The table lists the maximum shift of a host atom and outward shift of the neighbours of 16 point defects in crystals that contain gold, all calculated with PBEsol in the unnamed plane-wave code.

```
crystal,crystal structure,defect,max. shift of a host atom (Å),mean outward shift of neighbours (Å)
Y3Au4,R-3,"Y vacancy, cell of 27 atoms",1.403,-0.1
Ca2AuN,P2_1/m,"Ca vacancy (15-fold site), cell of 31 atoms",1.041,0.3
MnAlFeAu,F-43m,"Au vacancy, cell of 31 atoms",0.419,-0.3
AuPtSn8,C222,"Au-on-Sn antisite (site 2 of 2), cell of 30 atoms",0.245,0.0
CaAu2Ge2,I4/mmm,"Ca-on-Au antisite, cell of 25 atoms",0.231,0.2
In4Au,I4/mmm,"Au vacancy, cell of 24 atoms",0.215,0.0
BaCaAu2Sb2,P-3m1,"Au vacancy, cell of 23 atoms",0.204,-0.1
Zr2AuIrSn2,R3m,"Au vacancy, cell of 23 atoms",0.198,-0.1
Ba3Zn2Au2P4,P-3m1,"Au vacancy, cell of 32 atoms",0.156,0.0
Mg4Ag3Au,Im-3m,"Mg-on-Au antisite, cell of 64 atoms",0.107,0.1
LiAu2,CdI2 type,"Li vacancy, +1.2% biaxial strain in the (0001) plane, cell of 26 atoms",0.099,0.0
CuAuSn2,P-6m2,"Cu-on-Au antisite, cell of 32 atoms",0.098,-0.1
RbIn2Au4,I4/mcm,"Au-on-In antisite, cell of 28 atoms",0.081,0.0
AgAu3,R-3m,"Au vacancy (site 1 of 4), cell of 31 atoms",0.069,0.0
In2Ag3Au3,Pmm2,"Ag-on-Au antisite (next to 6 Ag and 6 Au), cell of 32 atoms",0.021,0.0
CaAu5,F-43m,"Au vacancy (16-fold site), cell of 23 atoms",0.017,0.0
```

We find the largest maximum shift of a host atom for the Y vacancy in Y3Au4, at 1.403 Å, and the smallest maximum shift of a host atom for the Au vacancy in CaAu5, at 0.017 Å. In this table, the outward shift of the neighbours and the maximum shift of a host atom show no clear relation.